Below are the density of states near the Fermi level and work function of 12 films with (010) faces. All values come from PBEsol calculations run in SIESTA. Geometries come from a prior relaxation with r2SCAN.

\begin{tabular}{lrrrr}
\hline
crystal & crystal structure & film & DOS within 0.2 eV of the Fermi level (states/eV per atom) & work function (eV) \\
\hline
Sc6As2S(010) & C2/m & 3.7 Å & 1.38 & 2.06 \\
YNiC2(010) & Amm2 & 4.5 Å & 0.73 & 3.73 \\
Ni3Sn3Bi(010) & Cm & 4.1 Å & 0.70 & 4.21 \\
TaAsP(010) & C2/m & 5.0 Å & 0.66 & 4.48 \\
W3MoSi8(010) & Cmmm & 7.8 Å & 0.64 & 4.44 \\
W2MoSi5Ge(010) & Cm & 9.1 Å & 0.52 & 4.27 \\
Cu2PdSn(010) & P2\_1/m & 6.6 Å & 0.48 & 4.65 \\
TiNb2N3(010) & Cmcm & 22.9 Å & 0.41 & 3.27 \\
NiPdSi2(010) & Pmn2\_1 & 16.1 Å & 0.39 & 4.74 \\
PdPtSi2(010) & Pmn2\_1 & 16.6 Å & 0.37 & 4.84 \\
Cu4Pd(010) & I4/m & 7.3 Å & 0.32 & 4.53 \\
TaAsO(010) & P2\_1/c & 11.3 Å & 0.31 & 4.57 \\
\hline
\end{tabular}

As a rule, the density of states near the Fermi level falls as the work function rises, although individual crystals deviate. The tendency does not hold for TaAsP(010) and TiNb2N3(010). Although TaAsP(010) has a larger work function (4.48 eV against 3.27 eV), its density of states near the Fermi level is higher (0.66 states/eV per atom against 0.41 states/eV per atom). PdPtSi2(010) shows the largest work function in the table (4.84 eV). The smallest work function belongs to Sc6As2S(010) (2.06 eV).